Below are 19 films with (100) faces with their work function and density of states near the Fermi level. All values are calculated, with HSE06 in the unnamed code. Before the calculations, the crystal structures had been relaxed with r2SCAN.

| crystal | crystal structure | film | work function (eV) | DOS within 0.2 eV of the Fermi level (states/eV per atom) |
|---|---|---|---|---|
| Zr2TaGe2(100) | P4/mbm | 3.5 Å | 4.005 | 0.87 |
| Al3Ru4Mo(100) | I4/mmm | 6.4 Å | 4.807 | 0.46 |
| Sr2Cu3O5(100) | Cmmm | 5.8 Å | 3.940 | 0.19 |
| Ta8Pt(100) | I4/mmm | 14.4 Å | 3.905 | 0.68 |
| RuSn2(100) | I4/mcm | 15.9 Å | 4.322 | 0.52 |
| Ba2IrO4(100) | I4/mmm | 6.0 Å | 3.509 | 0.31 |
| TiAu4(100) | I4/m | 12.9 Å | 5.019 | 0.41 |
| LaCuAuGe2(100) | I-4m2 | 8.5 Å | 3.954 | 0.37 |
| BaMgAgGe2(100) | I-4m2 | 9.0 Å | 3.322 | 0.35 |
| Hf2Si(100) | I4/mcm | 9.8 Å | 2.800 | 0.48 |
| BaMg2Ge2(100) | I4/mmm | 6.9 Å | 3.537 | 0.42 |
| Nb7Ru(100) | I4/mmm | 9.1 Å | 4.520 | 0.74 |
| GaNi7P2(100) | I4/mmm | 7.2 Å | 4.676 | 0.32 |
| LaTiO3(100) | Pnma | 8.4 Å | 2.831 | 0.40 |
| Ti2MoGe2(100) | P4/mbm | 13.2 Å | 4.369 | 0.54 |
| Zr2Sb(100) | I4/mmm | 10.2 Å | 3.547 | 0.71 |
| Sc5GeTe4(100) | I4/m | 9.1 Å | 3.171 | 0.46 |
| Ta2Ni3(100) | P4/nmm | 4.7 Å | 4.224 | 0.69 |
| Ta8W(100) | I4/mmm | 19.6 Å | 3.765 | 0.74 |

Knowing the density of states near the Fermi level of a crystal in this table tells little about its work function. For the crystals that contain tantalum, 4 in all, the density of states near the Fermi level averages 0.74 states/eV per atom, while the others average 0.45 states/eV per atom.